**Mean nearest-neighbour distance, maximum zone-centre phonon frequency without LO shift and minimum optical phonon frequency for crystals that contain tin, as calculated**

We list below the mean nearest-neighbour distance, maximum zone-centre phonon frequency without LO shift and minimum optical phonon frequency of 11 crystals that contain tin. None of these numbers is measured: all come from MACE-MPA-0 calculations run in MACE.

```
crystal,mean nearest-neighbour distance (Å),"max. phonon at Γ, no LO shift (cm⁻¹)",min. optical phonon at Γ (cm⁻¹)
Al2Sn (antifluorite),2.88,166.12,164
ZnCdSn2O6 (R3),2.09,585.00,101
SrSnCO (P3m1),2.20,461.92,75
Zr2GeSnO8 (Amm2),1.98,777.45,52
CsKSnCl6 (F-43m),2.75,288.56,-28
Ta3SnO6 (P6_3/mcm),2.16,565.36,-42
LaPdSn (half-Heusler),3.00,111.25,-42
BaSn2PbO6 (Pm),2.19,682.01,-43
VSnS4 (Imma),2.43,309.06,-61
SrZr2SnO6 (Amm2),2.12,726.28,-98
SrHfSnPbO6 (Pmmm),2.23,762.68,-141
```

Of all the crystals in the table, Zr2GeSnO8 has the highest maximum zone-centre phonon frequency without LO shift, 777.45 cm⁻¹, and LaPdSn the lowest, 111.25 cm⁻¹. On the whole, the maximum zone-centre phonon frequency without LO shift is lower where the mean nearest-neighbour distance is larger, although this is a tendency and not a strict rule. SrHfSnPbO6 and ZnCdSn2O6 go against this. Although SrHfSnPbO6 has the larger mean nearest-neighbour distance of the two (2.23 Å and 2.09 Å), its maximum zone-centre phonon frequency without LO shift of 762.68 cm⁻¹ is higher than the 585.00 cm⁻¹ of ZnCdSn2O6. SrSnCO and SrHfSnPbO6 have nearly the same mean nearest-neighbour distance, 2.20 Å and 2.23 Å, but clearly different maximum zone-centre phonon frequencies without LO shift: 461.92 cm⁻¹ and 762.68 cm⁻¹. The table lists the phonon frequencies of the structure. Any frequency shown with a minus sign is in fact imaginary, and its presence means that this form of the structure is not stable.